# Values of density and volume per atom for crystals of space group Pm

The following table covers 14 crystals of space group Pm. It shows their calculated density and volume per atom, obtained with PBE in GPAW 26.7.0.

```
crystal      density (g/cm³)  volume per atom (Å³)
CsK3Ag2BiSb              4.3                38.355
KLaAl2As2                3.3                32.020
GaInSbAs                 5.3                29.777
Zn3PbTeSe2S              5.4                27.620
In4SbAs2N                5.8                26.882
In3BAs4                  5.4                24.963
Zr3HfSi2Ge2              7.5                18.203
Ta3NbP4                  9.7                16.295
Pt2SiGe                 13.0                15.676
NiPt7Si7Ge              11.5                15.244
ZrTi2NiSi4               5.0                14.977
NiPd2PtSi4               8.3                14.493
CoPdPt2Si4               9.6                14.390
Ni3IrSi2Ge2              8.7                13.615
```

Of all the crystals here, Pt2SiGe has the highest density, with 13.0 g/cm³. The lowest density is found for KLaAl2As2, with 3.3 g/cm³. The volume per atom and the density tend to move in opposite directions. A crystal with a larger volume per atom usually has a lower density. The tendency does not hold everywhere. Take In4SbAs2N and ZrTi2NiSi4. The volume per atom of In4SbAs2N is 26.882 Å³ and that of ZrTi2NiSi4 is 14.977 Å³, so In4SbAs2N has the larger volume per atom. Even so, the density of In4SbAs2N is higher than that of ZrTi2NiSi4, 5.8 g/cm³ compared with 5.0 g/cm³. At first sight it is odd that In4SbAs2N is denser than ZrTi2NiSi4, since it has the larger volume per atom. The mean atomic mass explains it. It is 93.1 u for In4SbAs2N and 44.7 u for ZrTi2NiSi4. Because density is mass over volume, this difference outweighs the larger volume.